## Ionisation energy, electron affinity and band gap computed for single layers

This table contains calculated values of the ionisation energy, electron affinity and band gap for 6 single layers. The calculations were made with PBE in GPAW. The crystal structures were relaxed with PBEsol before these calculations.

| crystal | ionisation energy (eV) | electron affinity (eV) | band gap (eV) |
|---|---|---|---|
| CdBiClO2 | 6.83 | 3.6 | 3.2 |
| As2Te3 | 4.44 | 3.7 | 0.8 |
| MnCdCl4 | 6.20 | 4.3 | 1.9 |
| HfTeS | 5.06 | 4.8 | 0.2 |
| Hf2TiSe6 | 5.20 | 5.2 | 0.0 |
| MoO2 | 6.65 | 5.7 | 1.0 |

- A band gap of 3.2 eV is calculated for CdBiClO2, the largest value in the table. The smallest, 0.0 eV, belongs to Hf2TiSe6.
- A tendency is seen for the ionisation energy to be higher in crystals whose band gap is larger.
- As2Te3 does not follow this tendency. Compared with Hf2TiSe6, it has the larger band gap (0.8 eV against 0.0 eV), but the lower ionisation energy (4.44 eV against 5.20 eV).